# Crystals that contain selenium: band gaps

For 10 crystals that contain selenium, the table lists band gaps as calculated at the HSEsol level in the unnamed plane-wave code. I took the structures from an earlier relaxation at the PBE level. The mean atomic mass is not a calculated result but follows directly from the formula.

```
crystal             band gap (eV)  mean atomic mass (u)
Ga2CdSe4 (I-4)                2.1                  81.1
SnPb2Te2Se (P-3m1)            0.7                 144.5
Zn5TeSe3S (Imm2)              1.8                  72.3
Cd2TeSe (R3m)                 0.9                 107.8
Pb4Te2SeS (P2/m)              1.0                 149.4
ErTlTeSe (R3m)                0.0                 144.6
Cd4Te2SeS (P2/m)              0.0                 102.0
Ca3SiSe (P3m1)                1.4                  45.5
Zr3HfSe8 (I-42m)              1.2                  90.3
Mg2PbSe2S (P-3m1)             1.6                  74.3
```

Mean band gap: 0.7 eV for the 6 crystals that contain tellurium, 1.6 eV for the rest. I see a general tendency for the band gap to decrease as the mean atomic mass increases. Pb4Te2SeS and Cd4Te2SeS go against this: Pb4Te2SeS has the higher mean atomic mass of the two (149.4 u against 102.0 u), yet its band gap is larger (1.0 eV against 0.0 eV). Another case I noted: the mean atomic mass of Ga2CdSe4 is higher than that of Ca3SiSe (81.1 u and 45.5 u), while its band gap, at 2.1 eV, is larger than the 1.4 eV I obtained for Ca3SiSe.